The table below lists the formation energy, Young's modulus, longitudinal speed of sound and Poisson's ratio of 12 crystals of three elements, which I calculated with PBEsol in Quantum ESPRESSO 7.5.

```
crystal     structure  formation energy (eV/atom)  Young's modulus (GPa)  longitudinal speed of sound (km/s)  Poisson's ratio
YHf2B6           R-3m                      -0.914                  510.3                                7.65             0.13
BPS4              I-4                      -0.330                   68.1                                5.49             0.21
SrFe2P2        I4/mmm                      -0.900                  159.0                                5.78             0.23
Si2GeSn          Pmm2                       0.099                  110.1                                5.49             0.24
La3InC          Pm-3m                      -0.316                   91.6                                4.09             0.25
AlBN2            P3m1                      -1.058                  362.5                               11.55             0.26
TiNiGe   half-Heusler                      -0.739                  229.4                                6.44             0.26
Al2TeC          I-42d                      -0.150                  133.8                                6.16             0.26
ScSbO4           Cmmm                      -2.394                  236.4                                7.55             0.29
Li2AlRu         F-43m                      -0.112                  107.1                                5.66             0.30
GeSnPb2         P-4m2                       0.249                   42.2                                2.86             0.32
HgCdTe2          P3m1                      -0.237                   35.9                                2.95             0.36
```

Crystals with a higher longitudinal speed of sound tend to have a lower formation energy, though not in every case. Not every crystal fits. Compared with BPS4, Al2TeC has a higher longitudinal speed of sound (6.16 km/s versus 5.49 km/s) but a higher formation energy (-0.150 eV/atom versus -0.330 eV/atom).

YHf2B6 and ScSbO4 differ little in longitudinal speed of sound (7.65 km/s versus 7.55 km/s) and clearly in formation energy (-0.914 eV/atom versus -2.394 eV/atom). No crystal in the table exceeds GeSnPb2 in formation energy (0.249 eV/atom), and none falls below ScSbO4 (-2.394 eV/atom).